Below are the volume per atom and maximum zone-centre phonon frequency without LO shift of 10 crystals that contain copper. All values come from calculations with MEAM in LAMMPS.

```
crystal,volume per atom (Å³),"max. phonon at Γ, no LO shift (cm⁻¹)"
CoCu (P4/nmm),11.587,249.6
CoCu4 (C2/m),11.763,239.8
CoCu3 (Pmmm),11.771,236.9
CoCu2 (C2/m),11.706,234.1
CoCu (R-3m),11.608,230.8
CoCu5 (P2/m),11.767,230.7
CoCu2 (P-3m1),11.651,217.4
CuAg (R-3m),14.707,211.7
Cu5Pt (C2/m),12.459,209.2
CuPt (P4/mmm),13.503,185.6
```

At 249.6 cm⁻¹, the maximum zone-centre phonon frequency without LO shift of CoCu (P4/nmm) is the highest in the set. That of CuPt, 185.6 cm⁻¹, is the lowest. In general, a larger volume per atom goes with a lower maximum zone-centre phonon frequency without LO shift in this table. With a volume per atom of 11.771 Å³, CoCu3 exceeds CoCu2 (P-3m1) (11.651 Å³) in this respect, yet the maximum zone-centre phonon frequency without LO shift of CoCu3, 236.9 cm⁻¹, is higher than that of CoCu2 (P-3m1), 217.4 cm⁻¹. A further case runs counter to this pattern. Of the two, CoCu4 has the larger volume per atom (11.763 Å³, against 11.608 Å³ for CoCu (R-3m)), and still its maximum zone-centre phonon frequency without LO shift is higher, with 239.8 cm⁻¹ compared with 230.8 cm⁻¹. The 7 crystals that contain cobalt have a mean maximum zone-centre phonon frequency without LO shift of 234.2 cm⁻¹, the others one of 202.2 cm⁻¹.